### Calculated density, mean nearest-neighbour distance and formation energy of crystals that contain chlorine

The table lists the density, mean nearest-neighbour distance and formation energy of 20 crystals that contain chlorine, calculated with MACE-MPA-0+D3(BJ) in MACE 0.3.16. The mean atomic mass is not a calculated result but follows from the chemical formula.

```
crystal                     density (g/cm³)  mean atomic mass (u)  mean nearest-neighbour distance (Å)  formation energy (eV/atom)
GaAgCl4 (C2/m)                        3.723                 53.23                                 2.43                      −1.021
Rb3BiCl6 (Fm-3m)                      2.982                 67.81                                 3.00                      −1.776
BiSeCl (Pnma)                         6.464                107.80                                 2.85                      −0.811
MgZnCl4 (C2/m)                        2.979                 38.58                                 2.48                      −1.687
Cs2LiLaCl6 (Fm-3m)                    3.420                 62.44                                 2.83                      −2.390
CsSrCl3 (cubic perovskite)            3.001                 65.38                                 3.06                      −2.533
La2GeCl2 (R-3m)                       4.768                 84.27                                 2.96                      −1.820
AgCl (Cmcm)                           5.906                 71.66                                 2.72                      −0.539
BaBrClO6 (Cc)                         3.597                 38.74                                 1.72                      −1.049
CaCl2 (Pnnm)                          2.246                 36.99                                 2.73                      −2.651
CuH2ClO (Cmcm)                        3.341                 23.40                                 1.46                      −0.836
ZnCd3Cl8 (C2/m)                       3.964                 57.18                                 2.58                      −1.282
Na5Br2Cl3 (C2/m)                      2.701                 38.11                                 2.80                      −1.954
CdCl2 (P-4m2)                         3.466                 61.10                                 2.50                      −1.202
CdBiClO2 (P2_1/m)                     6.770                 77.77                                 2.26                      −1.419
Cs2Pb2BrCl5 (I4/mmm)                  4.143                 93.74                                 3.09                      −1.696
Bi2BrClO2 (Imma)                      7.902                 94.22                                 2.59                      −1.499
Cs2Pb2Br5Cl (I4/mmm)                  4.513                111.52                                 3.17                      −1.583
CsClO3 (R3m)                          3.516                 43.27                                 1.85                      −1.040
Mg2BrCl3 (C2/m)                       2.772                 39.14                                 2.53                      −2.017
```

In most cases, the density is higher where the mean atomic mass is higher. The trend does not hold for Rb3BiCl6 and BaBrClO6. Although the mean atomic mass of Rb3BiCl6 is higher (67.81 u versus 38.74 u), its density, 2.982 g/cm³, is lower than that of BaBrClO6, 3.597 g/cm³.

Comparing Rb3BiCl6 with BaBrClO6, the former has the heavier atoms yet the lower density. The difference in volume per atom, 37.8 Å³ versus 17.9 Å³, explains this. Averaged over the 4 crystals that contain bismuth, the density is 6.030 g/cm³. The remaining crystals average 3.628 g/cm³. These results say nothing about the synthesis of the crystals, and several of them exist only as computed structures.